The mean nearest-neighbour distance and isotopically pure lattice thermal conductivity at 300 K of crystals that contain nitrogen

Collected here are the mean nearest-neighbour distance and isotopically pure lattice thermal conductivity at 300 K of 15 crystals that contain nitrogen, as obtained from PBEsol calculations in VASP.

| crystal | mean nearest-neighbour distance (Å) | lattice thermal conductivity at 300 K, single isotopes (W/(m K)) |
|---|---|---|
| Ca3BiN (Pm-3m) | 2.6257 | 5.0 |
| ScAlGa2N4 (P-42m) | 1.9422 | 61.3 |
| YScIn2N4 (P2/m) | 2.3045 | 7.5 |
| YSc3InN5 (R3m) | 2.2763 | 10.3 |
| ScAlIn2N4 (P2/m) | 2.1854 | 5.7 |
| Hf3N2O3 (Cmcm) | 2.0760 | 15.7 |
| Mg2NF (I4_1/amd) | 2.1228 | 15.4 |
| AlGa2BN4 (P-42m) | 1.7414 | 90.3 |
| YScAl2N4 (R-3m) | 2.1641 | 9.2 |
| SrZn2N2 (P-3m1) | 2.2198 | 9.1 |
| Sc3InN4 (R-3m) | 2.2462 | 11.7 |
| LaSc3N4 (P-43m) | 2.1499 | 22.3 |
| Al2GaInN4 (R3m) | 1.9255 | 65.7 |
| Ti3N2O3 (Cmcm) | 1.9535 | 9.5 |
| AlN (P4_2/mnm) | 1.8671 | 215.2 |

AlN has the highest isotopically pure lattice thermal conductivity at 300 K in the table, 215.2 W/(m K), and Ca3BiN the lowest isotopically pure lattice thermal conductivity at 300 K, 5.0 W/(m K). Where the mean nearest-neighbour distance is larger, the isotopically pure lattice thermal conductivity at 300 K is mostly lower. For YSc3InN5 and ScAlIn2N4 the tendency does not hold. With 2.2763 Å, the mean nearest-neighbour distance of YSc3InN5 is larger than the 2.1854 Å of ScAlIn2N4, yet its isotopically pure lattice thermal conductivity at 300 K, 10.3 W/(m K), is higher than 5.7 W/(m K).